Crystals that contain tin: Young's modulus and formation energy

Below, 9 crystals that contain tin are listed together with their Young's modulus and formation energy. All values were computed in SevenNet 0.13.0 with SevenNet-0.

| crystal | structure | Young's modulus (GPa) | formation energy (eV/atom) |
|---|---|---|---|
| Cu5Au5Sn2 | P2 | 30.08 | -0.02 |
| Mg6ZnSn | P4/mmm | 22.50 | -0.07 |
| Sc3CdAg2Sn3 | Amm2 | 38.94 | -0.46 |
| Sc9InSn2B3 | P-3m1 | 40.94 | -0.57 |
| TiMo2SnSe8 | C2/m | 33.72 | -0.66 |
| RbKSn2O3 | R-3m | 31.38 | -1.47 |
| AlCuSnO4 | Imma | 79.80 | -1.66 |
| SiGe2SnO8 | Immm | 263.91 | -1.84 |
| TiSi2SnO8 | Immm | 323.56 | -2.41 |

- A higher formation energy is, for most entries, accompanied by a lower Young's modulus.
- One exception concerns Sc3CdAg2Sn3 and RbKSn2O3. The formation energy is higher for Sc3CdAg2Sn3 (-0.46 eV/atom) than for RbKSn2O3 (-1.47 eV/atom), whereas the Young's modulus is higher for Sc3CdAg2Sn3 (38.94 GPa) than for RbKSn2O3 (31.38 GPa).
- For the crystals that contain oxygen, 4 in number, the formation energy averages -1.84 eV/atom. The others average -0.36 eV/atom.
- The highest formation energy in the table belongs to Cu5Au5Sn2 (-0.02 eV/atom), the lowest formation energy to TiSi2SnO8 (-2.41 eV/atom).